Computed values for point defects in crystals that contain aluminium: distance to the site's neighbours, density of states near the Fermi level and change in volume per atom

Listed here are 7 point defects in crystals that contain aluminium with their distance to the site's neighbours, density of states near the Fermi level and change in volume per atom, all calculated with r2SCAN using VASP 6.6.1.

| crystal | crystal structure | defect | mean distance to neighbours (Å) | DOS within 0.4 eV of the Fermi level (states/eV per atom) | change in volume (%) |
|---|---|---|---|---|---|
| NbAlRu2 | Heusler | Ga-doped, cell of 32 atoms | 2.68 | 0.069 | 0.020 |
| Al2AsN | P3m1 | C-doped, cell of 36 atoms | 2.02 | 0.104 | −0.234 |
| Al2CoNi4Si3 | Amm2 | 12.5% Ag | 2.68 | 0.354 | 5.035 |
| TiTaAl4 | Amm2 | 25% Zr | 2.87 | 0.384 | 1.806 |
| V2AlC | P6_3/mmc | P-doped, cell of 32 atoms | 2.17 | 0.589 | 3.187 |
| Cr2AlB2 | Cmmm | 25% V | 2.19 | 0.660 | 2.246 |
| AlNi7 | Fm-3m | Zn-doped, cell of 32 atoms | 2.48 | 0.998 | −0.021 |

The highest density of states near the Fermi level in the table belongs to Zn-doped AlNi7, at 0.998 states/eV per atom, and the lowest to Ga-doped NbAlRu2, at 0.069 states/eV per atom. Within this set of crystals, the density of states near the Fermi level cannot be read off from the distance to the site's neighbours.